### The ionisation energy, band gap and electron affinity of films that contain iodine

The table below lists the ionisation energy, band gap and electron affinity of 8 films that contain iodine, all calculated with LDA in CP2K 2026.2. Structural relaxation had already been done with PBE, and the calculations use those structures.

| crystal | crystal structure | film | ionisation energy (eV) | band gap (eV) | electron affinity (eV) |
|---|---|---|---|---|---|
| Cs6IClO2(11-20) | P-6m2 | 8.1 Å | 2.59 | 1.1 | 1.440 |
| NaAlAsI(110) | Fmmm | 11.7 Å | 4.41 | 0.6 | 3.842 |
| CsTlICl(110) | P4mm | 3.5 Å | 5.11 | 2.8 | 2.296 |
| Bi4AsTe4I(010) | C2/m | 8.7 Å | 5.13 | 0.3 | 4.831 |
| Cu2HgI4(101) | I-42m | 16.7 Å | 5.40 | 0.8 | 4.628 |
| Tl3ICl2(11-20) | P-6m2 | 4.6 Å | 5.66 | 2.7 | 2.996 |
| Cs2SnI6(111) | Fm-3m | 7.0 Å | 5.99 | 0.5 | 5.484 |
| KIO4(001) | I4_1/a | 9.7 Å | 7.89 | 2.6 | 5.255 |

A tendency can be seen for the ionisation energy to be higher in crystals whose electron affinity is larger. Bi4AsTe4I(010) and Tl3ICl2(11-20) run against this tendency: the electron affinity of Bi4AsTe4I(010) is larger (4.831 eV against 2.996 eV), yet its ionisation energy is lower (5.13 eV against 5.66 eV). Taken on their own, the 3 crystals that contain chlorine give a mean electron affinity of 2.244 eV, against 4.808 eV for the rest.